**Volume per atom and density of crystals of space group P-3m1 that contain fluorine, calculated values**

Below are 19 crystals of space group P-3m1 that contain fluorine with their volume per atom and density. The values were calculated with PET-MAD-S 1.6, using UPET 0.3.1.

```
crystal,volume per atom (Å³),density (g/cm³)
Ca2PF,22.5,2.40
Ba2NF,22.4,5.69
Cs2NbF6,19.0,4.60
Cs2PtF6,18.7,5.67
CsRbZrF6,18.4,4.24
Ca2SF2,17.3,2.88
KAgF2,16.6,4.61
Ba2MgF6,16.5,4.61
Rb2PtF6,16.2,5.47
TiTl2F6,16.1,6.56
K2PtF6,14.6,4.89
YScF6,13.3,3.86
LiAg5F6,13.1,6.96
ScInF6,12.4,4.57
Na2PtF6,12.4,5.30
Ca2MgF6,12.3,3.28
Li2CuAgF4,10.2,5.31
Li2AgHF2,10.1,4.42
Li2AgF3,10.0,4.96
```

For this set, the density and the volume per atom appear unrelated. For reference, the density in g/cm³ is 1.6605 times the mean atomic mass in u over the volume per atom in Å³.